Table of isotopically pure lattice thermal conductivity at 300 K, maximum zone-centre phonon frequency without LO shift and Young's modulus for crystals of space group R3m

The table below lists the isotopically pure lattice thermal conductivity at 300 K, maximum zone-centre phonon frequency without LO shift and Young's modulus of 11 crystals of space group R3m, calculated with PBEsol in the unnamed plane-wave code.

```
crystal      lattice thermal conductivity at 300 K, single isotopes (W/(m K))  max. phonon at Γ, no LO shift (cm⁻¹)  Young's modulus (GPa)
CuGeAsS                                                                  18.1                                363.78                   93.5
Hg5Te4Se                                                                  1.4                                158.28                   37.5
In5SbAs3P                                                                 9.8                                296.20                   64.0
Ga4SbAs2P                                                                19.7                                351.55                   96.3
Al2GaIn2As5                                                              15.4                                363.43                   85.9
Ga5SbAs3P                                                                19.3                                343.51                   97.8
B7Sb2As2P3                                                              173.1                                793.63                  278.5
Ge11Pb3                                                                   5.7                                258.67                   71.7
Ga7Sb3As4                                                                15.8                                255.38                   87.1
Ga4In3As7                                                                13.5                                262.51                   84.3
Ga2In5Sb7                                                                 8.2                                209.52                   57.1
```

In general, the higher the isotopically pure lattice thermal conductivity at 300 K, the higher the Young's modulus, although the trend is not strict. The trend does not hold for every pair. In5SbAs3P has the higher isotopically pure lattice thermal conductivity at 300 K (9.8 W/(m K) against 5.7 W/(m K)), yet its Young's modulus is lower than that of Ge11Pb3 (64.0 GPa against 71.7 GPa). Split the table into the 4 crystals that contain phosphorus and the rest. The mean Young's modulus is 134.2 GPa for the first group and 73.9 GPa for the second.